Copper vacancies in crystals that contain oxygen compared by defect formation energy and maximum gap near the Fermi level

For 9 copper vacancies in crystals that contain oxygen we computed the defect formation energy and maximum gap near the Fermi level at the PBEsol level in GPAW 26.7.0. The results are given in the following table.

| crystal | crystal structure | defect | defect formation energy (eV) | max. gap near the Fermi level (eV) |
|---|---|---|---|---|
| Cu2O | R-3m | Cu vacancy (4-fold site), cell of 23 atoms | -0.04 | 1.204 |
| CuAuO | Cmme | Cu vacancy, cell of 23 atoms | 0.12 | 0.218 |
| Cu8SO3 | P-42m | Cu vacancy (next to 2 O), cell of 23 atoms | 0.45 | 0.823 |
| Cu7AgO4 | P2/m | Cu vacancy (site 4 of 4), cell of 23 atoms | 0.66 | 0.560 |
| AlInCu2O4 | P-3m1 | Cu vacancy, cell of 31 atoms | 1.20 | 1.162 |
| NaCuO | I4/mmm | Cu vacancy, cell of 35 atoms | 1.34 | 1.389 |
| LaCuO2 | R-3m | Cu vacancy, cell of 31 atoms | 1.54 | 2.531 |
| Ba2CuClO2 | R-3m | Cu vacancy, cell of 23 atoms | 1.95 | 2.531 |
| Ba2ScCuO4 | P4/mmm | Cu vacancy, cell of 31 atoms | 2.02 | 2.277 |

As a rule of thumb for this table, the larger the maximum gap near the Fermi level, the higher the defect formation energy, although the trend is not strict. For the Cu vacancy in Cu2O against the Cu vacancy in Cu7AgO4 it works the other way: the larger maximum gap near the Fermi level belongs to the Cu vacancy in Cu2O (1.204 eV against 0.560 eV), but the defect formation energy of the Cu vacancy in Cu2O is lower (-0.04 eV against 0.66 eV). The defects are neutral, and their energies are for atoms exchanged with the pure elements.